## Crystals of space group P6_3mc: lattice parameter a, elastic constant C33 and elastic constant C44

Calculations with PBEsol in Quantum ESPRESSO give the lattice parameter a, elastic constant C33 and elastic constant C44 of the 6 crystals of space group P6_3mc listed here.

```
crystal	a (Å)	C33 (GPa)	C44 (GPa)
MgHgTe2	4.60	58.54	10
ZnHgSe2	4.14	104.85	17
SnC	3.56	295.98	75
VInC2	3.41	228.80	35
TiSiC2	3.22	243.38	55
SiC	3.08	545.67	157
```

Without a single exception, the crystals follow the same order in elastic constant C33 as in elastic constant C44. Of the crystals in the table, SiC has the highest elastic constant C44 at 157 GPa, and MgHgTe2 has the lowest, at 10 GPa.